## Crystals that contain niobium: computed mean nearest-neighbour distance, density and formation energy

For 11 crystals that contain niobium, the mean nearest-neighbour distance, density and formation energy were calculated with PBE+D3(BJ) using GPAW 26.7.0, and the results are collected in the following table.

```
crystal,mean nearest-neighbour distance (Å),density (g/cm³),formation energy (eV/atom)
Nb4Te2Se3S3 (P3m1),2.570,6.27,-0.8530
Nb3Br8 (R-3m),2.619,5.51,-1.1660
TaNbV2Se10 (Cm),2.315,5.09,-0.3194
NbPtS4 (P2/m),2.425,6.14,-0.6527
Nb2TeSeS2 (P3m1),2.561,6.10,-0.8994
Nb3Te5Se (Cm),2.671,7.62,-0.5477
NbW2MoS8 (P-6m2),2.419,6.39,-1.0226
TaNb3Se8 (P3m1),2.591,7.29,-0.8529
Nb2Bi2TeSe7 (Pm),2.634,6.79,-0.4449
NbCl5 (P2_1/c),2.292,2.68,-1.3427
NbAlAs2Cl2 (P2/m),2.532,4.70,-0.4988
```

On the whole, a higher density goes with a larger mean nearest-neighbour distance in this table. Against this trend, NbW2MoS8 has a higher density than Nb3Br8 (6.39 g/cm³ and 5.51 g/cm³), but a mean nearest-neighbour distance that is smaller, 2.419 Å as opposed to 2.619 Å. The mean nearest-neighbour distance spans from 2.292 Å for NbCl5 up to 2.671 Å for Nb3Te5Se.